# Results for barium-doped crystals that contain oxygen: distance to the site's neighbours, maximum gap near the Fermi level and substitution energy

For 10 barium-doped crystals that contain oxygen, the distance to the site's neighbours, maximum gap near the Fermi level and substitution energy were calculated with PBEsol using the unnamed plane-wave code, and the results are collected in the table below.

| crystal | crystal structure | defect | mean distance to neighbours (Å) | max. gap near the Fermi level (eV) | substitution energy (eV) |
|---|---|---|---|---|---|
| KNbO3 | Amm2 | Ba-doped, cell of 30 atoms | 2.808 | 1.696 | −2.38 |
| KPd2O3 | R-3m | Ba-doped, cell of 48 atoms | 2.660 | 0.307 | −1.67 |
| Y2O3 | Ia-3 | Ba-doped, cell of 40 atoms | 2.554 | 4.042 | 5.27 |
| La2O3 | Ia-3 | Ba-doped, cell of 40 atoms | 2.633 | 3.454 | 4.15 |
| MgO2 | Pa-3 | Ba-doped, cell of 48 atoms | 2.529 | 3.363 | 1.48 |
| K2NbSbO6 | Pmm2 | Ba-doped, cell of 40 atoms | 2.813 | 0.380 | −2.92 |
| ZrO2 | P4_2/nmc | Ba-doped, cell of 48 atoms | 2.555 | 3.733 | 6.30 |
| SrMoO4 | I4_1/a | Ba-doped, cell of 48 atoms | 2.675 | 3.744 | 0.21 |
| SrSiO3 | cubic perovskite | Ba-doped, cell of 40 atoms | 2.636 | 2.790 | 1.24 |
| LaTaO4 | Cmc2_1 | Ba-doped, cell of 24 atoms | 2.775 | 3.233 | 3.76 |

Ba-doped K2NbSbO6 tops the table for distance to the site's neighbours with 2.813 Å, while Ba-doped MgO2 comes last with 2.529 Å. On the whole, the substitution energy tends to fall as the distance to the site's neighbours rises. For Ba-doped La2O3 and Ba-doped MgO2 the pattern is reversed: Ba-doped La2O3 has the larger distance to the site's neighbours (2.633 Å vs 2.529 Å) but the higher substitution energy (4.15 eV vs 1.48 eV). For the 3 entries that contain potassium, the mean distance to the site's neighbours comes to 2.760 Å. For all other entries it is 2.622 Å. Only neutral defects are considered, and atoms added or removed are exchanged with the pure elements.